We calculated the distance to the site's neighbours and density of states near the Fermi level of 14 point defects in crystals that contain titanium with PBE in the unnamed plane-wave code, and the table collects the results.

<table>
<tr><th>crystal</th><th>crystal structure</th><th>defect</th><th>mean distance to neighbours (Å)</th><th>DOS within 0.4 eV of the Fermi level (states/eV per atom)</th></tr>
<tr><td>Ti3Al2W3C4</td><td>P-3m1</td><td>Nb-doped, cell of 48 atoms</td><td>2.14</td><td>0.362</td></tr>
<tr><td>Zr3TiN2</td><td>Amm2</td><td>Ta-doped, cell of 24 atoms</td><td>2.19</td><td>0.518</td></tr>
<tr><td>TiN</td><td>rock salt</td><td>6.25% O</td><td>2.23</td><td>0.421</td></tr>
<tr><td>Hf2TiNb3N6</td><td>P3m1</td><td>C-doped, cell of 48 atoms</td><td>2.23</td><td>0.318</td></tr>
<tr><td>HfTiN2</td><td>Pmmn</td><td>Zr-doped, cell of 32 atoms</td><td>2.24</td><td>0.340</td></tr>
<tr><td>ZrTi2C3</td><td>P-3m1</td><td>B-doped, cell of 24 atoms</td><td>2.30</td><td>0.195</td></tr>
<tr><td>ZrTi3N4</td><td>Cmmm</td><td>Bi-doped, cell of 32 atoms</td><td>2.34</td><td>0.441</td></tr>
<tr><td>HfTi3Si3Ge</td><td>Pm</td><td>Ta-doped, cell of 32 atoms</td><td>2.71</td><td>0.400</td></tr>
<tr><td>Ti3MoSi8</td><td>Imm2</td><td>Hf-doped, cell of 60 atoms</td><td>2.73</td><td>0.412</td></tr>
<tr><td>Ti3TaSi4</td><td>Pmmm</td><td>Nb-doped, cell of 32 atoms</td><td>2.80</td><td>0.611</td></tr>
<tr><td>TiTaAl8</td><td>P2/m</td><td>Ga-doped, cell of 40 atoms</td><td>2.89</td><td>0.534</td></tr>
<tr><td>TiTaMo4</td><td>Amm2</td><td>Nb-doped, cell of 36 atoms</td><td>2.95</td><td>0.684</td></tr>
<tr><td>LiTi2Ag</td><td>P4mm</td><td>6.25% Hf</td><td>2.99</td><td>0.609</td></tr>
<tr><td>Ti5Nb</td><td>P6/mmm</td><td>Zr-doped, cell of 36 atoms</td><td>3.05</td><td>1.338</td></tr>
</table>

- Comparing any two crystals, the one with the higher density of states near the Fermi level usually has the larger distance to the site's neighbours too.
- For Ta-doped Zr3TiN2 and B-doped ZrTi2C3, the density of states near the Fermi level is 0.518 states/eV per atom and 0.195 states/eV per atom, and the distance to the site's neighbours is 2.19 Å and 2.30 Å. Here the crystal with the higher density of states near the Fermi level has the smaller distance to the site's neighbours, against the tendency.
- Among these crystals, Nb-doped Ti3Al2W3C4 has the smallest distance to the site's neighbours, 2.14 Å, while that of Zr-doped Ti5Nb is largest, 3.05 Å.